The table lists the outward shift of the neighbours, maximum shift of a host atom and defect formation energy of 9 arsenic vacancies in crystals that contain arsenic, calculated with PET-OMat-S in UPET 0.3.1.

| crystal | crystal structure | defect | mean outward shift of neighbours (Å) | max. shift of a host atom (Å) | defect formation energy (eV) |
|---|---|---|---|---|---|
| TiCoAs | half-Heusler | As vacancy, cell of 23 atoms | 0.029 | 0.0 | 5.2 |
| Sn4As3P | Pm-3m | As vacancy, cell of 31 atoms | 0.048 | 0.1 | 0.8 |
| NiAs | NiAs type | As vacancy, cell of 31 atoms | 0.145 | 0.1 | 0.9 |
| AlInAsP | P3m1 | As vacancy (site 3 of 3), cell of 35 atoms | -0.187 | 0.3 | 3.7 |
| In5As4N | R3m | As vacancy (site 4 of 4), cell of 29 atoms | -0.185 | 0.4 | 1.8 |
| Ga2In2As3P | R3m | As vacancy (next to 4 Ga), cell of 31 atoms | -0.102 | 0.6 | 2.8 |
| Ga5In2As7 | Cm | As vacancy (site 7 of 7), cell of 27 atoms | 0.015 | 0.6 | 2.8 |
| Ga2In2SbAs3 | Cm | As vacancy (site 3 of 3), cell of 31 atoms | -0.155 | 1.1 | 2.0 |
| Ga6SbAs5 | P3m1 | As vacancy (site 1 of 5), cell of 35 atoms | -0.659 | 2.6 | 2.3 |

As a tendency, the maximum shift of a host atom is smaller where the outward shift of the neighbours is larger. Compare the As vacancy in Ga2In2As3P and the As vacancy in AlInAsP: the As vacancy in Ga2In2As3P has the larger outward shift of the neighbours (-0.102 Å, -0.187 Å), but the larger maximum shift of a host atom (0.6 Å, 0.3 Å). Neutral defects only, with energies for exchange of atoms with the pure elements.